For 15 crystals that contain aluminium, we calculated the formation energy and maximum atomic spin moment with PBE+U in VASP, and the results are collected below. Unlike the other columns, the mean atomic mass comes straight from the formula rather than from the calculations.

\begin{tabular}{lrrr}
\hline
crystal & formation energy (eV/atom) & max. spin moment of an atom (μB) & mean atomic mass (u) \\
\hline
Al2Fe3O6 (Pnnm) & -2.239 & 3.7 & 29 \\
VAl2F9 (Cmcm) & -3.654 & 1.9 & 23 \\
SrMn4AlO7 (Cmc2\_1) & -2.309 & 4.6 & 34 \\
Eu4Al2Si3 (P6\_3/mmc) & -0.248 & 6.8 & 83 \\
EuAlCo (Pnma) & -0.089 & 6.7 & 79 \\
Mg2Cr3AlO8 (C2/m) & -2.819 & 2.9 & 26 \\
Cr2Al2CdO7 (C2/c) & -2.514 & 2.9 & 32 \\
Cs2Cr2Al2O7 (Imm2) & -2.265 & 2.0 & 41 \\
Eu2Al10Os3 (P4/mbm) & -0.363 & 6.7 & 76 \\
Sr2EuAl2As4 (C2/c) & -0.969 & 6.7 & 76 \\
K2MnAlF7 (Imma) & -3.398 & 4.7 & 27 \\
Sr2AlNiO5 (Ima2) & -2.676 & 1.6 & 38 \\
AlInCo2O5 (P6\_3/mmc) & -2.078 & 2.7 & 38 \\
GdAl3BC2 (P6\_3mc) & -0.113 & 6.9 & 39 \\
Mn2Al2Sb2O9 (Pbam) & -2.305 & 4.0 & 37 \\
\hline
\end{tabular}

A higher mean atomic mass tends to go with a higher formation energy, although not in every case. Comparing Sr2AlNiO5 and Al2Fe3O6 shows an exception. The mean atomic mass is higher for Sr2AlNiO5 (38 u) than for Al2Fe3O6 (29 u). The formation energy, however, is lower for Sr2AlNiO5 (-2.676 eV/atom) than for Al2Fe3O6 (-2.239 eV/atom). Likewise, Sr2EuAl2As4 and GdAl3BC2 do not follow the trend. The mean atomic mass of Sr2EuAl2As4 is higher, at 76 u against 39 u for GdAl3BC2, yet the formation energy of Sr2EuAl2As4, -0.969 eV/atom, is lower than that of GdAl3BC2, -0.113 eV/atom.